### Calculated transverse speed of sound, effective electron mass and estimated Vickers hardness for crystals of space group Cm

This table covers 10 crystals of space group Cm. Its columns give the transverse speed of sound, effective electron mass and estimated Vickers hardness. The numbers come from PBEsol calculations run in VASP 6.6.1.

| crystal | transverse speed of sound (km/s) | electron mass (mₑ) | estimated Vickers hardness (GPa) |
|---|---|---|---|
| AlGaInP3 | 3.320 | 0.149 | 6.4 |
| AlGaInN3 | 3.931 | 0.159 | 13.4 |
| InAlN2 | 3.778 | 0.161 | 11.9 |
| AlGaInAs3 | 2.683 | 0.039 | 5.4 |
| GaInN2 | 3.347 | 0.063 | 11.2 |
| Al5Sb2As2P | 3.074 | 0.332 | 5.4 |
| Al3InN4 | 4.587 | 0.237 | 14.3 |
| Al3GaInAs5 | 2.881 | 0.070 | 5.6 |
| Al3GaIn2As3P3 | 3.031 | 0.101 | 5.8 |
| Al3Ga3SbAs3P2 | 3.127 | 0.182 | 6.3 |

Here one element moves down its group: AlGaInN3 13.4 GPa, AlGaInP3 6.4 GPa, AlGaInAs3 5.4 GPa. The estimated Vickers hardness becomes smaller with every step. The estimated Vickers hardness and the transverse speed of sound tend to move together. Where the estimated Vickers hardness is higher, the transverse speed of sound is usually higher too. A few crystals may not follow this. Be careful with this trend. For Al3GaInAs5, the estimated Vickers hardness is 5.6 GPa and the transverse speed of sound is 2.881 km/s. For Al5Sb2As2P, the estimated Vickers hardness is 5.4 GPa and the transverse speed of sound is 3.074 km/s. Here the higher estimated Vickers hardness comes with a transverse speed of sound that is lower. Take the 4 crystals that contain nitrogen. Their estimated Vickers hardness averages 12.7 GPa. The other crystals average 5.8 GPa.